Listed below are 7 crystals that contain oxygen with their electronic permittivity, band gap and density. All values were computed with PBEsol using VASP.

```
crystal    structure  electronic relative permittivity  band gap (eV)  density (g/cm³)
ScTaSn2O6      Fm-3m                              7.85            1.8              7.0
Zr2HfTiO8        P-1                              5.66            2.5              6.2
Ba2MgO3        P-3m1                              4.43            2.0              5.8
Ti3SnO8         Immm                              6.82            1.7              5.0
Mg3TeO6          R-3                              3.34            3.1              4.4
SnSiO4         F-43m                              2.23            3.0              2.6
Li4SO         P4/mmm                              3.66            2.6              1.8
```

A larger band gap generally goes with a lower electronic permittivity. An exception is ScTaSn2O6. With a larger band gap than Ti3SnO8 (1.8 eV and 1.7 eV), it has the higher electronic permittivity (7.85 and 6.82). No crystal in the table exceeds the band gap of Mg3TeO6, which is 3.1 eV. None falls below that of Ti3SnO8, which is 1.7 eV.